Elastic constant C44 and lattice parameter c of crystals of space group P-3m1

Calculated values of the elastic constant C44 and lattice parameter c for 9 crystals of space group P-3m1 are collected in the table. The calculations used PW91 in SIESTA 5.4.2.

| crystal | C44 (GPa) | c (Å) |
|---|---|---|
| Y2InN3 | 70 | 8.24 |
| Sc2InN3 | 90 | 7.88 |
| Sc2AlN3 | 134 | 7.55 |
| Mg2CdSb2 | 5 | 7.38 |
| RbAgCl2 | 6 | 7.29 |
| KAgCl2 | 7 | 7.11 |
| MgHg2N2 | 48 | 6.98 |
| Mg3P2 | 31 | 6.59 |
| MgZn2N2 | 72 | 5.77 |

The elastic constant C44 and the lattice parameter c show no clear relation in this table. The elastic constant C44 ranges from 5 GPa for Mg2CdSb2 to 134 GPa for Sc2AlN3. The 5 crystals that contain nitrogen have a mean elastic constant C44 of 83 GPa. For the others, the mean is 12 GPa.